Calculations with WC in ABINIT gave the band gaps of 10 crystals of two elements. The table shows the results. A separate relaxation with PBE gave the crystal structures used here. The column for mean atomic mass does not come from the calculations. It is taken from the formula.

| crystal | band gap (eV) | mean atomic mass (u) |
|---|---|---|
| CdF2 (fluorite) | 2.8 | 50 |
| GeO2 (P3_221) | 3.2 | 35 |
| SiSn (zinc blende) | 0.3 | 73 |
| LiIn (Fd-3m) | 0.0 | 61 |
| CdSe (rock salt) | 0.0 | 96 |
| Ta4C3 (R3m) | 0.0 | 109 |
| TiO2 (P6_222) | 3.3 | 27 |
| WSe3 (P6/mmm) | 0.0 | 105 |
| SnO2 (P4_2/mnm) | 0.5 | 50 |
| NbN (WC type) | 0.0 | 53 |

The mean band gap is 2.3 eV for the 3 crystals that contain oxygen. It is 0.4 eV for the remaining ones. The band gap tends to fall as the mean atomic mass rises. When the mean atomic mass is higher, the band gap is mostly smaller. An exception is SiSn. Its mean atomic mass of 73 u is higher than the 53 u of NbN. Its band gap of 0.3 eV is larger than the 0.0 eV of NbN.